Computed band gaps across crystals that contain copper

So far, 17 crystals that contain copper have been calculated with mBJ in VASP 6.6.1, and their band gaps are listed in the table. The crystal structures used here had been relaxed beforehand with HSE06. As for the mean atomic mass, it is given by the formula rather than computed.

| crystal | structure | band gap (eV) | mean atomic mass (u) |
|---|---|---|---|
| Cu2HgSiTe4 | I-42m | 0.5 | 108.3 |
| CdCu2SiTe4 | Ama2 | 0.8 | 97.2 |
| Cu2GePbSe2S2 | C2 | 1.1 | 78.6 |
| CdCu2GeSe4 | I-4 | 0.6 | 78.5 |
| ZnCu2GeSe4 | I-4 | 0.8 | 72.6 |
| MgCu2GeSe4 | I-4 | 0.9 | 67.5 |
| In2CuAgS4 | I-4 | 0.9 | 66.2 |
| CuInS2 | I-42d | 0.7 | 60.6 |
| BaCu2O2 | I4_1/amd | 1.6 | 59.3 |
| LaCuO2 | R-3m | 2.8 | 58.6 |
| GaInCu2S4 | I-42m | 0.9 | 55.0 |
| Cu2GeS3 | Cc | 0.7 | 49.3 |
| Cu4SiGeS6 | P1 | 1.0 | 45.6 |
| MgMnCu4Si2S8 | Pm | 1.6 | 40.4 |
| AlCuS2 | I-42d | 2.5 | 38.7 |
| Mg2ScCuS4 | I-42m | 2.1 | 35.7 |
| AlCuO2 | P6_3/mmc | 2.2 | 30.6 |

- Crystals with a larger band gap mostly have a lower mean atomic mass, though not in every case.
- For Cu2GePbSe2S2 and Cu2GeS3, things go the other way: Cu2GePbSe2S2 leads in band gap with 1.1 eV against 0.7 eV, but its mean atomic mass is higher, at 78.6 u compared with 49.3 u.
- One more exception appears for LaCuO2 and MgMnCu4Si2S8. Even though LaCuO2 has the larger band gap, 2.8 eV versus 1.6 eV for MgMnCu4Si2S8, the mean atomic mass of LaCuO2 is higher, with 58.6 u versus 40.4 u.
- On average, the band gap comes to 2.2 eV for the 3 crystals that contain oxygen, against 1.1 eV for the rest.
- For band gap, the range runs from 0.5 eV for Cu2HgSiTe4 up to 2.8 eV for LaCuO2.